**Calculated elastic constant C13 and formation energy for crystals of three elements**

Using SevenNet-0 in SevenNet 0.13.0, the elastic constant C13 and formation energy were calculated for 14 crystals of three elements, and the results are tabulated below.

```
crystal	structure	C13 (GPa)	formation energy (eV/atom)
ThNa2F6	P-62m	28.01	-3.53
LiCuSi	P-62m	58.60	-0.14
Na6BiAs	P-6m2	8.99	-0.39
LiTaSe2	P6_3/mmc	27.60	-0.98
Ni2CuPt12	I4/m	200.70	-0.04
Ga5SbP4	I-4m2	51.16	-0.34
La3AlO6	R-3	93.66	-3.30
CaAgP	P-62m	49.48	-0.76
Cd5Te4Se	R3m	26.13	-0.51
Hg3TeS2	P3m1	31.78	-0.13
Co2RhIr	R-3m	167.73	0.06
YAlO3	R3m	140.44	-3.23
CaCuS2	P4/mmm	14.81	-0.96
TiSiO4	P-42_1m	180.51	-2.77
```

The formation energy does not follow the elastic constant C13 in any clear way here. ThNa2F6 and LiTaSe2 have nearly the same elastic constant C13 (28.01 GPa and 27.60 GPa) but clearly different formation energy: -3.53 eV/atom against -0.98 eV/atom. Of the entries, 3 contain oxygen. Their mean formation energy is -3.10 eV/atom, compared with -0.70 eV/atom for the others. Values of formation energy range from -3.53 eV/atom for ThNa2F6 to 0.06 eV/atom for Co2RhIr.